Below are 7 crystals that contain thallium. The minimum direct gap and effective hole mass in the table come from revPBE calculations run in FLEUR. All geometries come from an earlier relaxation with PBE. The mean atomic mass column needs no calculation, since it is fixed by the formula.

| crystal | structure | minimum direct gap (eV) | hole mass (mₑ) | mean atomic mass (u) |
|---|---|---|---|---|
| TlI | zinc blende | 3.0 | 1.29 | 165.64 |
| TlBr | zinc blende | 3.2 | 1.52 | 142.14 |
| TiTl2CdTe4 | I-42m | 1.1 | 0.66 | 134.93 |
| LuTlSeS | R3m | 2.2 | 0.30 | 122.60 |
| TlCl | zinc blende | 3.5 | 1.79 | 119.91 |
| LaTlSeS | R3m | 2.5 | 0.42 | 113.58 |
| YTlSeS | R3m | 2.3 | 0.32 | 101.08 |

There is a tendency for the minimum direct gap to be larger where the effective hole mass is larger. TiTl2CdTe4 and YTlSeS go against this: the effective hole mass of TiTl2CdTe4 is larger (0.66 mₑ against 0.32 mₑ), yet its minimum direct gap is smaller (1.1 eV against 2.3 eV). The minimum direct gap ranges from 1.1 eV for TiTl2CdTe4 up to 3.5 eV for TlCl.